Bulk modulus, elastic constant C13 and elastic constant C11 in a set of crystals that contain indium

Listed below are 17 crystals that contain indium together with their bulk modulus, elastic constant C13 and elastic constant C11, each obtained from a PET-OMat-S+D3(BJ) calculation in UPET.

```
crystal      structure  bulk modulus (GPa)  C13 (GPa)  C11 (GPa)
LiInTe2            R3m                25.5       14.2      45.23
In2GeTe          I-42d                40.6       32.6      54.62
AlInTe2          P-6m2                26.5       12.3      60.08
AlGa2InTe4        P3m1                26.5       10.8      65.14
AlInBi2          P-4m2                38.5       31.0      66.48
AlGa2In3Sb6       P3m1                44.3       24.3      72.13
ScInSe3           P3m1                37.4       19.5      75.53
In2SbP            P3m1                49.1       28.4      75.57
GaInBiAs           R3m                46.2       22.4      82.78
InBiS3             R3m                40.0       21.4      85.43
GaIn5As5P         P3m1                56.5       31.6      97.85
In4AsP2N           R3m                66.7       41.5     106.40
GaIn2P3          I-4m2                69.7       54.4     124.18
YInN2         I4_1/amd               163.7      118.5     270.27
YInN2             R-3m               163.1       87.4     310.63
AlGa4InN6           R3               168.5       82.6     314.83
Y2Sc2InN5          R3m               179.2       90.7     347.10
```

There is a general tendency for the bulk modulus to be higher where the elastic constant C11 is higher, although the pattern is not strict. ScInSe3 and In2GeTe illustrate an exception: the elastic constant C11 of ScInSe3 (75.53 GPa) is higher than that of In2GeTe (54.62 GPa), but the bulk modulus of ScInSe3 (37.4 GPa) is lower than that of In2GeTe (40.6 GPa). The comparison of InBiS3 with AlGa2In3Sb6 gives a further counter-example. The elastic constant C11 of InBiS3 is higher (85.43 GPa versus 72.13 GPa), yet its bulk modulus is lower, at 40.0 GPa as opposed to 44.3 GPa. Of the crystals listed, Y2Sc2InN5 has the highest elastic constant C11, at 347.10 GPa, and LiInTe2 the lowest elastic constant C11, at 45.23 GPa.